For this part of the work we calculated the minimum direct gaps of 10 crystals that contain gallium, using PBE+D3 as implemented in VASP, and the results are collected in the table below. Structural relaxation had already been carried out with PBE+D3(BJ) before these values were calculated. The column for mean atomic mass is derived from the formulas alone and required no calculation.

| crystal | minimum direct gap (eV) | mean atomic mass (u) |
|---|---|---|
| Ga2In2TeSe3 (P3m1) | 0.179 | 92 |
| Ga4Te2SeS (P3m1) | 0.288 | 81 |
| GaInS2 (P6_3mc) | 0.997 | 62 |
| GaInS2 (R3m) | 0.954 | 62 |
| GaS (P6_3mc) | 1.560 | 51 |
| Ga8Se7S (Cm) | 0.830 | 71 |
| GaTe (C2/m) | 0.757 | 99 |
| GaInS2 (P-6m2) | 1.040 | 62 |
| GaTlSeS (P3m1) | 0.248 | 96 |
| Ga2SeS (P3m1) | 1.104 | 63 |

Of all the entries, GaS shows the largest minimum direct gap, namely 1.560 eV, and Ga2In2TeSe3 the smallest, namely 0.179 eV. The table suggests that a higher mean atomic mass goes, more often than not, with a smaller minimum direct gap. Against this trend, GaTe combines a higher mean atomic mass than Ga2In2TeSe3 (99 u versus 92 u) with a minimum direct gap that is larger (0.757 eV versus 0.179 eV). For the rest of the table the mean minimum direct gap is 0.962 eV, whereas for the 3 crystals that contain tellurium it is 0.408 eV.